Computed maximum zone-centre phonon frequency without LO shift, minimum optical phonon frequency and mean nearest-neighbour distance for a set of crystals of space group P6_3mc

What follows is a table of maximum zone-centre phonon frequency without LO shift, minimum optical phonon frequency and mean nearest-neighbour distance for 9 crystals of space group P6_3mc, computed with VASP 6.6.1 at the PBEsol level.

\begin{tabular}{lrrr}
\hline
crystal & max. phonon at Γ, no LO shift (cm⁻¹) & min. optical phonon at Γ (cm⁻¹) & mean nearest-neighbour distance (Å) \\
\hline
VAlC2 & 839.5 & 116.8 & 1.90 \\
ScAl2N3 & 810.0 & 75.8 & 1.92 \\
MoSiC2 & 776.4 & 76.3 & 1.93 \\
NbAlC2 & 781.1 & 101.5 & 2.02 \\
ZrC & 655.6 & 92.4 & 2.17 \\
ZnSe & 237.0 & 43.9 & 2.44 \\
KSnAs & 216.1 & 33.8 & 2.90 \\
KSnSb & 175.0 & 29.1 & 3.11 \\
KSnBi & 152.2 & 30.2 & 3.19 \\
\hline
\end{tabular}

The maximum zone-centre phonon frequency without LO shift is highest for VAlC2, with 839.5 cm⁻¹, and lowest for KSnBi, with 152.2 cm⁻¹. In general, the maximum zone-centre phonon frequency without LO shift runs against the mean nearest-neighbour distance: where the mean nearest-neighbour distance is larger, the maximum zone-centre phonon frequency without LO shift is usually lower. One departure from this trend is NbAlC2: its mean nearest-neighbour distance of 2.02 Å is larger than that of MoSiC2 (1.93 Å), yet its maximum zone-centre phonon frequency without LO shift, 781.1 cm⁻¹, is higher than the 776.4 cm⁻¹ of MoSiC2. In the series KSnAs 216.1 cm⁻¹, KSnSb 175.0 cm⁻¹, KSnBi 152.2 cm⁻¹, where only one element changes as it moves down its group, the maximum zone-centre phonon frequency without LO shift falls at every step. The mean maximum zone-centre phonon frequency without LO shift is 181.1 cm⁻¹ among the 3 crystals that contain potassium and 683.3 cm⁻¹ among the rest.